Calculated band gap, mean nearest-neighbour distance and extinction coefficient at 193 nm for crystals that contain aluminium

The table below lists the band gap, mean nearest-neighbour distance and extinction coefficient at 193 nm of 13 crystals that contain aluminium, all calculated with PBEsol in VASP.

```
crystal,structure,band gap (eV),mean nearest-neighbour distance (Å),extinction coefficient at 193 nm
La2AlGaO6,R-3,4.3,2.014,0.8
AlN,wurtzite,4.1,1.891,1.0
Al7InN8,P-3m1,3.7,2.035,1.3
TaNbAl2O8,P2,3.3,1.896,1.0
Al6AsN5,P31m,2.7,1.940,1.7
LaAl2BiO6,P-3m1,2.1,1.962,0.9
LiAlO2,R3m,2.0,1.772,0.4
TaAlSn2O6,Fm-3m,1.8,2.086,2.1
Mn4Al5Co,P4/mmm,0.0,2.530,2.6
Li8Al3GaRh4,P-43m,0.0,2.549,1.1
Li4AlGaRh2,P-4m2,0.0,2.551,1.1
AlInTe2,Pnma,0.0,2.755,2.4
AlGa3In2Sb3As3,P1,0.0,2.556,2.3
```

The highest extinction coefficient at 193 nm in the table belongs to Mn4Al5Co, at 2.6, and the lowest to LiAlO2, at 0.4. If we compare the extinction coefficient at 193 nm with the mean nearest-neighbour distance, we find that the two rise together for the most part. TaAlSn2O6 does not fit this tendency: its extinction coefficient at 193 nm is higher than that of Li4AlGaRh2 (2.1 against 1.1), yet its mean nearest-neighbour distance is smaller (2.086 Å against 2.551 Å). Grouping by whether they contain lithium, we find a mean extinction coefficient at 193 nm of 0.9 for the 3 that do and 1.6 for those that do not.

A calculation of this kind does not establish that each crystal can be made, and some of these are known only on paper.